Here are 11 crystals that contain aluminium. We calculated their elastic constant C11 and elastic constant C33 with PET-MAD-S 1.6, using UPET.

```
crystal              C11 (GPa)  C33 (GPa)
GaAlSb2 (R3m)            91.20         98
AlInP2 (P-4m2)          129.61        103
Zn6AlBi (R-3m)           96.74        106
ScAlIn4As6 (P3m1)        91.49        108
Al4Sb3As (P3m1)          97.09        117
Al4SbAs3 (P3m1)         112.78        138
Al2BAs3 (P3m1)          146.41        196
Al2CuAu (P3m1)          127.43        205
Al2GaB2P5 (R3m)         183.56        252
Ta3Al3C5 (P6_3/mmc)     412.83        288
Al5InN6 (P4/mmm)        534.36        356
```

Which crystal has the highest elastic constant C33? That's Al5InN6, at 356 GPa. The lowest belongs to GaAlSb2, at 98 GPa. Now compare the elastic constant C33 with the elastic constant C11. A higher elastic constant C33 mostly comes with a higher elastic constant C11. The trend isn't perfect. Compare Al4Sb3As with AlInP2. Elastic constant C33: 117 GPa and 103 GPa. Elastic constant C11: 97.09 GPa and 129.61 GPa. So Al4Sb3As has the higher elastic constant C33, but its elastic constant C11 is lower. Mean elastic constant C33: 118 GPa for the 3 crystals that contain antimony, 202 GPa for the others.